## Calculated surface energy and work function of films with (110) faces

For 18 films with (110) faces, the surface energy and work function have been calculated with PBEsol, using VASP. The results are collected in the table below.

| crystal | crystal structure | film | surface energy (J/m²) | work function (eV) |
|---|---|---|---|---|
| In4Au(110) | Ccce | 8.5 Å | 0.62 | 4.03 |
| BaInCuH6(110) | F-43m | 10.8 Å | 0.66 | 3.86 |
| PdSn4(110) | Ccce | 8.4 Å | 0.66 | 4.27 |
| SmCd(110) | CsCl type | 5.4 Å | 0.78 | 3.02 |
| NiO(110) | rock salt | 5.8 Å | 1.02 | 4.79 |
| Al(110) | fcc | 17.0 Å | 1.20 | 4.06 |
| CdO(110) | rock salt | 6.7 Å | 1.32 | 5.04 |
| Co3Ru2Si5(110) | P4/mmm | 6.1 Å | 1.40 | 4.91 |
| VAu4(110) | I4/m | 9.1 Å | 1.43 | 4.99 |
| Ti3Nb2N5(110) | I4/mmm | 4.3 Å | 1.44 | 3.06 |
| AlNiCuAg(110) | P4mm | 4.1 Å | 1.50 | 4.46 |
| TaNbC2(110) | P4/mmm | 11.1 Å | 1.77 | 3.71 |
| HfTiCuRu(110) | P4mm | 4.4 Å | 1.95 | 4.11 |
| Hf2Au(110) | I4/mmm | 9.1 Å | 2.12 | 3.94 |
| MnCo3(110) | P4/mmm | 7.9 Å | 2.54 | 4.90 |
| ZrSi(110) | Cmcm | 3.5 Å | 2.56 | 3.15 |
| ScTaRu2(110) | Heusler | 6.7 Å | 2.61 | 4.39 |
| Fe4Ni(110) | I4/m | 8.9 Å | 2.99 | 4.16 |

The surface energy ranges from 0.62 J/m² for In4Au(110) to 2.99 J/m² for Fe4Ni(110). The data do not show any evident connection between the surface energy and the work function.